Table of maximum shift of a host atom and defect formation energy for tin vacancies

This table lists the maximum shift of a host atom and defect formation energy of 13 tin vacancies. All values were calculated with PBE in VASP.

```
crystal    crystal structure                                       defect  max. shift of a host atom (Å)  defect formation energy (eV)
SiSn3O8                 C2/m   Sn vacancy (site 2 of 2), cell of 35 atoms                            0.2                         10.09
Mg2GeSnO6                 R3                 Sn vacancy, cell of 39 atoms                            0.4                          9.82
Zn2SiSnO6                 R3                 Sn vacancy, cell of 39 atoms                            2.7                          8.40
Si2SnC3                 P3m1                 Sn vacancy, cell of 23 atoms                            0.2                          4.42
Nb6InSn                 Pm-3                 Sn vacancy, cell of 31 atoms                            0.0                          4.08
Si4SnC5                  R3m                 Sn vacancy, cell of 39 atoms                            0.2                          3.69
Si3Sn                  P-4m2                 Sn vacancy, cell of 31 atoms                            0.6                          2.83
TiSn3S8                 R-3m                 Sn vacancy, cell of 23 atoms                            0.9                          1.70
SnPbTeSe                 R3m                 Sn vacancy, cell of 27 atoms                            0.2                          1.38
GeSn                    P3m1  Sn vacancy (next to 4 Sn), cell of 31 atoms                            0.6                          1.07
NbSnS2              P6_3/mmc                 Sn vacancy, cell of 31 atoms                            0.0                          0.82
SnO                        –          Sn vacancy, sheet, cell of 35 atoms                            0.3                          0.58
Cu2AuSn                 Amm2   Sn vacancy (site 2 of 2), cell of 31 atoms                            1.6                          0.49
```

The defect formation energy spans a range from 0.49 eV for the Sn vacancy in Cu2AuSn to 10.09 eV for the Sn vacancy in SiSn3O8. In this table, the maximum shift of a host atom and the defect formation energy show no clear relation. The 4 crystals that contain oxygen have a mean defect formation energy of 7.22 eV. For the others the mean is 2.28 eV.

We treat the defects as neutral. Atoms added or removed are exchanged with the pure elements, and the energies are given on that basis.